## Films that contain indium: surface energy and mean nearest-neighbour distance

The surface energy and mean nearest-neighbour distance given here for 12 films that contain indium were calculated, with PET-OMat-S as the method and UPET as the code.

```
crystal           crystal structure    film  surface energy (J/m²)  mean nearest-neighbour distance (Å)
In2SeS2(100)                     C2   9.9 Å                  0.213                                2.544
InSb(100)                     I-4m2   9.0 Å                  0.307                                3.005
AlInS3(11-20)                   R3c  12.7 Å                  0.350                                2.373
Ba4In2Te2S5(100)             P4/mbm   4.2 Å                  0.377                                2.755
AlIn2As3(11-20)                P3m1   4.2 Å                  0.408                                2.529
GaIn2As3(100)                 I-4m2   8.4 Å                  0.457                                2.578
GaInP2(11-20)                   R3m   8.0 Å                  0.586                                2.411
Ga2InP3(11-20)                 P3m1   7.9 Å                  0.622                                2.392
Al4InAs2P3(010)                  Cm   6.0 Å                  0.759                                2.396
InAgO2(11-20)                  R-3m   4.9 Å                  0.840                                2.067
GaInN2(100)                  Pmn2_1   8.5 Å                  1.260                                1.977
VInC2(10-10)                 P6_3mc  14.8 Å                  1.388                                1.954
```

As a rule, the surface energy tends to be lower where the mean nearest-neighbour distance is larger. Compare GaIn2As3(100) and AlInS3(11-20): GaIn2As3(100) has a larger mean nearest-neighbour distance, 2.578 Å against 2.373 Å, and still its surface energy of 0.457 J/m² is higher than the 0.350 J/m² of AlInS3(11-20). Comparing Ba4In2Te2S5(100) with In2SeS2(100) gives another case of this kind. The mean nearest-neighbour distance is larger for Ba4In2Te2S5(100), 2.755 Å against 2.544 Å for In2SeS2(100), but the surface energy of Ba4In2Te2S5(100), at 0.377 J/m², is higher than the 0.213 J/m² found for In2SeS2(100). The mean nearest-neighbour distance ranges from 1.954 Å for VInC2(10-10) to 3.005 Å for InSb(100).